The degree of spin polarisation near the Fermi level, density of states near the Fermi level and net spin moment per atom of crystals that contain chromium

I ran PBEsol calculations in Quantum ESPRESSO for 7 crystals that contain chromium, and the table below gives the degree of spin polarisation near the Fermi level, density of states near the Fermi level and net spin moment per atom that came out of them. The mean atomic mass follows from the formula of each crystal and is not one of the calculated results.

| crystal | degree of spin polarisation (%) | DOS within 0.2 eV of the Fermi level (states/eV per atom) | net moment per atom (μB) | mean atomic mass (u) |
|---|---|---|---|---|
| CrSnF6 (R-3) | 7.89 | 0.2 | 0.47 | 36 |
| Hf4CrCN4 (R3m) | 12.11 | 0.3 | 0.21 | 83 |
| Zn2CrGe2 (Imm2) | 20.31 | 0.4 | 0.37 | 66 |
| Cs2CrS2 (Ibam) | 100.00 | 0.5 | 0.80 | 76 |
| Hf2Cr3CN4 (R-3m) | 41.46 | 0.5 | 0.71 | 58 |
| Mn2CrNi3P3 (Amm2) | 24.44 | 0.7 | 0.75 | 48 |
| CrFeNiCu (P4mm) | 21.12 | 1.0 | 0.61 | 58 |

No crystal in the table has a degree of spin polarisation near the Fermi level above that of Cs2CrS2, which is 100.00 %, or below that of CrSnF6, which is 7.89 %. The net spin moment per atom follows the degree of spin polarisation near the Fermi level fairly well, in the sense that crystals whose degree of spin polarisation near the Fermi level is higher mostly have a larger net spin moment per atom too. Not every pair fits, though. Hf4CrCN4 has a degree of spin polarisation near the Fermi level of 12.11 % and CrSnF6 one of 7.89 %, so Hf4CrCN4 is the one with the higher degree of spin polarisation near the Fermi level, and still its net spin moment per atom of 0.21 μB is smaller than the 0.47 μB of CrSnF6.